# Table of gap between filled and empty levels and maximum atomic spin moment for point defects in crystals that contain titanium

All entries in the table come from HSE06 calculations in VASP and give the gap between filled and empty levels and maximum atomic spin moment of 9 point defects in crystals that contain titanium. The geometries come from a prior relaxation with PBE.

| crystal | crystal structure | defect | gap between filled and empty levels (eV) | max. spin moment of an atom (μB) |
|---|---|---|---|---|
| PbTiO3 | P4mm | 16.7% N | 0.00 | 0.534 |
| TiSiC2 | P6_3mc | C vacancy (next to 1 Si and 3 Ti), cell of 31 atoms | 0.00 | 0.475 |
| HfTi3O8 | P2/m | 12.5% F | 0.00 | 0.647 |
| TiSi5C6 | P3m1 | 16.7% B | 0.25 | 0.504 |
| Ba2SrTi3O9 | Pm | 11.1% N | 0.49 | 0.562 |
| TiSiO4 | Pmn2_1 | 12.5% As | 0.54 | 0.322 |
| TiO2 | Pnnm | 12.5% H, −1.5% biaxial strain in the (100) plane | 0.78 | 0.455 |
| Ba2ZrTiO6 | Fm-3m | 8.33% N | 0.91 | 0.549 |
| ZrHf2TiO8 | Pmm2 | F-doped, cell of 24 atoms | 1.96 | 0.872 |

The values of maximum atomic spin moment scatter without a clear dependence on gap between filled and empty levels.